PBE calculations in VASP supply the density and mean nearest-neighbour distance for the 10 crystals that contain copper of this table.

```
crystal         structure  density (g/cm³)  mean nearest-neighbour distance (Å)
TiCuPbO4             I4mm              7.0                               2.0438
TlCuO                Cmme              7.5                               2.0798
NiCuSe2              P3m1              5.9                               2.3355
CuInS2                R3m              5.0                               2.3897
Co3Cu3Sn2             R3m              9.1                               2.5854
Al4CuPt              Cmme              6.4                               2.5995
InCuPCl             P-6m2              4.2                               2.6095
Ni3CuAu2Sn6         P-3m1              9.5                               2.6299
NbAl3Cu3Mo             Pm              6.6                               2.6452
Ta2Nb2Al10CuAg     I4/mmm              6.3                               2.7285
```

In this table, the mean nearest-neighbour distance and the density show no clear relation. A near match in mean nearest-neighbour distance (2.6095 Å for InCuPCl, 2.6299 Å for Ni3CuAu2Sn6) comes with a clear gap in density (4.2 g/cm³ against 9.5 g/cm³). Ta2Nb2Al10CuAg has the largest mean nearest-neighbour distance in the table (2.7285 Å). The smallest belongs to TiCuPbO4 (2.0438 Å).